Table of volume per atom and density for crystals that contain nitrogen

For 11 crystals that contain nitrogen, the volume per atom and density were calculated with SevenNet-0 using SevenNet, and the results are given below.

| crystal | structure | volume per atom (Å³) | density (g/cm³) |
|---|---|---|---|
| HfNb2N3 | I4/mmm | 11.46 | 9.81 |
| TiGeN2O | P2_1 | 15.72 | 3.47 |
| MgZnNF | P-6m2 | 12.43 | 4.10 |
| ZrTa2Nb2MoN6 | P-6 | 11.97 | 9.47 |
| CaCN2 | R-3m | 14.86 | 2.24 |
| AlGaIn2N4 | I-42m | 13.50 | 5.88 |
| ScInN2 | C2 | 12.24 | 6.37 |
| HfNbN2 | C2 | 11.44 | 10.87 |
| ScAl2BN4 | Pm | 10.29 | 3.34 |
| Hf4CN | Cmmm | 15.99 | 12.81 |
| BC2N | P222_1 | 5.92 | 3.43 |

The data give no sign of a clear connection between volume per atom and density. Density follows from two quantities: the mean atomic mass and the volume per atom. Dividing the first, in u, by the second, in Å³, and multiplying by 1.6605 yields g/cm³. In volume per atom, TiGeN2O and Hf4CN are close, at 15.72 Å³ and 15.99 Å³, yet in density they are well apart, at 3.47 g/cm³ and 12.81 g/cm³.

It is not clear from calculations of this kind whether all of these crystals can be made. Some are known only on paper.